Crystals of space group I-42m that contain tellurium and their lattice parameter a and formation energy

Calculated values of lattice parameter a and formation energy are reported here for 8 crystals of space group I-42m that contain tellurium. They were obtained with CP2K 2026.2 at the LDA level. Unlike the other columns, the mean atomic mass is obtained from the formula alone and not from the calculations.

```
crystal      a (Å)  formation energy (eV/atom)  mean atomic mass (u)
Cu2HgSiTe4  6.0681                      -0.074                 108.3
Cu2HgPbTe4  6.1935                      -0.077                 130.7
KAg2SbTe4   7.2311                      -0.134                 110.9
Cu2HgSnTe4  6.1697                      -0.109                 119.6
NaAg2SbTe4  6.7414                      -0.102                 108.9
Hg4TeS3     5.9882                      -0.227                 128.3
RbAg2SbTe4  7.5093                      -0.131                 116.7
Cu2HgGeTe4  6.1037                      -0.075                 113.8
```

The values of lattice parameter a span the interval between 5.9882 Å, for Hg4TeS3, and 7.5093 Å, for RbAg2SbTe4. We find no consistent trend linking the lattice parameter a to the formation energy among the entries listed. The lattice parameter a rises steadily on going down the group in the series Cu2HgSiTe4 6.0681 Å, Cu2HgGeTe4 6.1037 Å, Cu2HgSnTe4 6.1697 Å, Cu2HgPbTe4 6.1935 Å.